Calculated electron affinity and mean nearest-neighbour distance of films that contain potassium

For 18 films that contain potassium I calculated the electron affinity and mean nearest-neighbour distance with PBEsol, using VASP, and the following table sets out the results.

| crystal | crystal structure | film | electron affinity (eV) | mean nearest-neighbour distance (Å) |
|---|---|---|---|---|
| KMgAs(11-20) | P6_3mc | 4.5 Å | 1.97 | 2.6968 |
| KNaF2(11-20) | R-3m | 8.7 Å | 0.99 | 2.3419 |
| KSbS2(001) | C2/c | 11.7 Å | 3.50 | 2.6024 |
| RbK2Cl3(110) | I4/mmm | 6.3 Å | 1.24 | 3.1065 |
| K4C4S3N4O(010) | – | 13 Å, O at the surface | 1.44 | 1.6963 |
| KCu3S2(100) | C2/m | 13.2 Å | 3.17 | 2.3430 |
| RbKPtC2(11-20) | – | 10 Å, Rb at the surface | 1.35 | 2.0454 |
| KCuS2(100) | Cmcm | 8.1 Å | 4.41 | 2.3990 |
| KF(001) | rock salt | 10.6 Å | 0.71 | 2.6313 |
| K3Sb(110) | Fm-3m | 5.9 Å | 2.02 | 3.5061 |
| KSn2AsBr2(11-20) | P-6m2 | 4.2 Å | 3.26 | 2.8584 |
| CsRb2K3Br6(11-20) | – | 7 Å, Rb at the surface | 1.73 | 3.2046 |
| KIO3(11-20) | R3m | 6.2 Å | 2.96 | 2.0007 |
| K2HgO2(100) | I4/mmm | 5.8 Å | 2.52 | 2.1632 |
| K2PdO2(010) | Immm | 10.5 Å | 1.90 | 2.2255 |
| KBrO4(001) | I4_1/a | 9.8 Å | 4.34 | 1.8341 |
| K2S3(100) | Cmc2_1 | 14.3 Å | 3.40 | 2.4960 |
| KCl(110) | – | 9 Å, K at the surface | 1.40 | 3.0319 |

Knowing the electron affinity of a crystal in this table tells us little about its mean nearest-neighbour distance. Of the crystals in the table, 5 contain sulfur. Their mean electron affinity is 3.18 eV, against 2.03 eV for the remaining ones.